What follows are 13 crystals of space group P-43m with their volume per atom and maximum zone-centre phonon frequency without LO shift. Every value comes from our own MACE-MPA-0 calculations in MACE.

<table>
<tr><th>crystal</th><th>volume per atom (Å³)</th><th>max. phonon at Γ, no LO shift (cm⁻¹)</th></tr>
<tr><td>GeSn3Pb4</td><td>37.355</td><td>143.6</td></tr>
<tr><td>Si7Sn</td><td>22.219</td><td>418.2</td></tr>
<tr><td>In4SbAs3</td><td>31.338</td><td>198.0</td></tr>
<tr><td>Li4InAg3S4</td><td>20.040</td><td>289.7</td></tr>
<tr><td>TaAu3S4</td><td>25.375</td><td>296.3</td></tr>
<tr><td>CuBC4N4</td><td>15.447</td><td>2289.1</td></tr>
<tr><td>GaIn3N4</td><td>14.897</td><td>584.9</td></tr>
<tr><td>Lu3YNi4Sb4</td><td>20.714</td><td>208.5</td></tr>
<tr><td>KVCu3S4</td><td>21.313</td><td>440.3</td></tr>
<tr><td>Ge7Sn</td><td>24.681</td><td>251.8</td></tr>
<tr><td>VZn4N4</td><td>11.869</td><td>539.3</td></tr>
<tr><td>Al4Sb3As</td><td>28.103</td><td>301.6</td></tr>
<tr><td>Al4AsN3</td><td>12.916</td><td>548.1</td></tr>
</table>

The largest volume per atom belongs to GeSn3Pb4, with 37.355 Å³, and the smallest volume per atom to VZn4N4, with 11.869 Å³. If you sort by volume per atom, you will see the maximum zone-centre phonon frequency without LO shift fall as the volume per atom rises for most of the crystals, though not for every one.

For Al4Sb3As and Lu3YNi4Sb4 the rule breaks down. The volume per atom is 28.103 Å³ for Al4Sb3As and 20.714 Å³ for Lu3YNi4Sb4, while the maximum zone-centre phonon frequency without LO shift is 301.6 cm⁻¹ for Al4Sb3As and 208.5 cm⁻¹ for Lu3YNi4Sb4, so the maximum zone-centre phonon frequency without LO shift of Al4Sb3As is higher. If we take only the 4 crystals that contain nitrogen, the volume per atom averages 13.782 Å³. Over the remaining crystals it averages 25.682 Å³.